This entry collects calculated values of the density of states near the Fermi level and maximum shift of a host atom for 15 point defects in crystals that contain molybdenum. All calculations were carried out in VASP at the PBE level.

```
crystal    crystal structure                                                                              defect  DOS within 0.4 eV of the Fermi level (states/eV per atom)  max. shift of a host atom (Å)
MoP                  WC type                                                  P-on-Mo antisite, cell of 36 atoms                                                       0.43                           0.07
Al10WMo                 P312                                    W-on-Al antisite (site 4 of 5), cell of 36 atoms                                                       0.29                           0.05
TaW2MoSi8               P2/m                                                    B interstitial, cell of 25 atoms                                                       0.20                           0.26
TaMo3N4                P-3m1                                                 Mo-on-Ta antisite, cell of 32 atoms                                                       0.40                           0.01
WMoN2                  P-6m2          Mo-on-W antisite, +1% biaxial strain in the (0001) plane, cell of 36 atoms                                                       0.58                           0.04
MoN                 P6_3/mmc  Mo vacancy (site 1 of 2), −1% biaxial strain in the (0001) plane, cell of 31 atoms                                                       0.40                           0.18
MoSiGe                  I4mm                                                 Ge-on-Si antisite, cell of 27 atoms                                                       0.20                           0.03
ZrMoTe8                 P422                                                 Te-on-Mo antisite, cell of 40 atoms                                                       0.32                           0.27
ZrMoN2                 P-6m2                                                    C interstitial, cell of 33 atoms                                                       0.43                           0.84
MoC                  WC type                                                        Mo vacancy, cell of 35 atoms                                                       0.32                           0.13
KAgMo2C2               P-6m2                                                         C vacancy, cell of 23 atoms                                                       0.68                           0.13
WMoSi4                P4/mmm                                                        Mo vacancy, cell of 23 atoms                                                       0.19                           0.05
W3MoN4                    Cm                                           W vacancy (site 3 of 3), cell of 23 atoms                                                       0.42                           0.09
TaWMoP3                 P3m1                                                  W-on-Ta antisite, cell of 24 atoms                                                       0.42                           0.03
ReMo                    R-3m                                                        Mo vacancy, cell of 31 atoms                                                       0.99                           0.06
```

Of all entries, the density of states near the Fermi level is highest for the Mo vacancy in ReMo and lowest for the Mo vacancy in WMoSi4, the values being 0.99 states/eV per atom and 0.19 states/eV per atom respectively. Comparing the maximum shift of a host atom with the density of states near the Fermi level across the table reveals no evident trend.